Zinc-doped crystals that contain copper: change in volume per atom, substitution energy and distance to the site's neighbours

The table lists change in volume per atom, substitution energy and distance to the site's neighbours for 9 zinc-doped crystals that contain copper, calculated at the PET-OMat-S level with UPET 0.3.1.

| crystal | crystal structure | defect | change in volume (%) | substitution energy (eV) | mean distance to neighbours (Å) |
|---|---|---|---|---|---|
| LaCoCuSi2 | I-4m2 | Zn-doped, cell of 25 atoms | 1.2 | -0.1 | 2.524 |
| Ni3Cu3Sn2 | Pmm2 | Zn-doped, cell of 32 atoms | 0.7 | 0.0 | 2.715 |
| Al5NiCu | R3m | Zn-doped, cell of 28 atoms | -0.1 | 0.1 | 2.821 |
| CuSn | NiAs type | Zn-doped, cell of 32 atoms | 0.9 | 0.2 | 2.761 |
| MgCu4Sn | F-43m | Zn-doped, cell of 24 atoms | -1.6 | 0.3 | 2.905 |
| TiAlCu2 | Heusler | Zn-doped, cell of 32 atoms | -0.2 | 0.5 | 2.613 |
| Al3CuPt | P-3m1 | Zn-doped, cell of 30 atoms | 0.1 | 0.5 | 2.781 |
| Al2CoCu | P4/mmm | Zn-doped, cell of 32 atoms | 0.0 | 0.7 | 2.703 |
| Ga3CoCu | P3m1 | Zn-doped, cell of 30 atoms | 2.1 | 1.1 | 2.658 |

The substitution energy is highest for Zn-doped Ga3CoCu, at 1.1 eV, and lowest for Zn-doped LaCoCuSi2, at -0.1 eV. Change in volume per atom and substitution energy show no clear relation in this table. All defects are neutral. Their energies are for atom exchange with the pure elements.